Using HSE12s in VASP 6.6.1, we computed the band gaps of 6 crystals that contain cadmium. The table summarizes what came out. Keep in mind that the geometries come from an earlier relaxation with PBEsol. The mean atomic mass is listed for reference only. It is taken from the formula and was not calculated. These results do not establish that each crystal can be made. Some of them exist only as calculated structures.

| crystal | structure | band gap (eV) | mean atomic mass (u) |
|---|---|---|---|
| CdTe | P3_121 | 1.12 | 120.00 |
| InCd2AuSe4 | I-42m | 0.71 | 106.56 |
| InCd2AgSe4 | I-42m | 1.32 | 95.42 |
| InCd2CuSe4 | I-42m | 1.21 | 89.88 |
| NaInCd2Se4 | I-42m | 2.02 | 84.81 |
| LiInCd2Se4 | I-42m | 2.23 | 82.81 |

The largest band gap in the table belongs to LiInCd2Se4, and the smallest band gap belongs to InCd2AuSe4. Sorting by band gap and by mean atomic mass gives broadly opposite orders, since crystals with a larger band gap tend to have a lower mean atomic mass. CdTe and InCd2AuSe4 go against this tendency. The band gap of CdTe (1.12 eV) is larger than that of InCd2AuSe4 (0.71 eV), yet its mean atomic mass (120.00 u) is higher than the mean atomic mass of InCd2AuSe4 (106.56 u). For InCd2CuSe4 1.21 eV, InCd2AgSe4 1.32 eV, InCd2AuSe4 0.71 eV, where only one element changes down a group of the periodic table, the band gap is not monotonic.